We ran PBEsol calculations in the unnamed plane-wave code for 14 crystals of space group C2 that contain tellurium, and the table gives their density, band gap and mean nearest-neighbour distance. The mean atomic mass needs no calculation, since the formula already fixes it.

```
crystal,mean atomic mass (u),density (g/cm³),band gap (eV),mean nearest-neighbour distance (Å)
ZnHg2Te3,141.6,8.270,0.3,2.682
Cd3Te2Se,111.9,6.529,0.0,2.749
Cu5Sn2Te7,103.5,6.291,0.0,2.571
Mg4CdHg5Te10,124.4,6.080,0.4,2.797
GaFe2AgTe4,100.0,6.031,0.0,2.575
Ga2Ag2TeSe3,90.0,5.836,0.2,2.496
Zn2Cd2Te3Se,102.2,5.787,0.8,2.573
Sc2GeTe2Se2,82.2,5.348,0.2,2.666
AlAgSiTe2Se2,82.3,5.108,1.5,2.438
Ga2Cu2TeS3,61.3,5.048,0.6,2.315
MgZn3Te2Se2,79.2,5.040,1.4,2.511
Al2Ga2GeSb2Te,79.6,4.777,0.6,2.532
Zn6TeS5,56.7,4.592,1.6,2.344
Li2Al2Te3Se,66.2,3.971,2.3,2.522
```

The band gap and the density tend to move in opposite directions: a larger band gap usually comes with a lower density. Compare ZnHg2Te3 with GaFe2AgTe4. With 0.3 eV, ZnHg2Te3 has a larger band gap than GaFe2AgTe4 (0.0 eV), and still its density of 8.270 g/cm³ is higher than that of GaFe2AgTe4, which is 6.031 g/cm³.

Calculated with PBEsol, band gaps are typically smaller than measured.